## Crystals that contain phosphorus: minimum direct gaps

For 8 crystals that contain phosphorus, the minimum direct gaps were calculated with rVV10 in Quantum ESPRESSO and are given in the table. The mean atomic mass column follows directly from the formula, not from the calculations.

| crystal | structure | mean atomic mass (u) | minimum direct gap (eV) |
|---|---|---|---|
| AlP | R-3m | 28.98 | 0.845 |
| GaAsP2S6 | R3 | 39.90 | 1.247 |
| GaP | R-3m | 50.35 | 1.061 |
| CaCdPF | P4/nmm | 50.62 | 1.079 |
| GaAsP2Se6 | R3 | 68.04 | 0.821 |
| InP | zinc blende | 72.90 | 0.294 |
| Cd2AsPSe6 | R3 | 80.45 | 0.824 |
| GaAsP2Te6 | R3 | 97.22 | 0.470 |

- The largest minimum direct gap in the table is found for GaAsP2S6 (1.247 eV), the smallest for InP (0.294 eV).
- The mean atomic mass mostly decreases as the minimum direct gap increases.
- This does not hold for CaCdPF and AlP. The minimum direct gap of CaCdPF is larger, 1.079 eV against 0.845 eV, while its mean atomic mass is higher, 50.62 u against 28.98 u.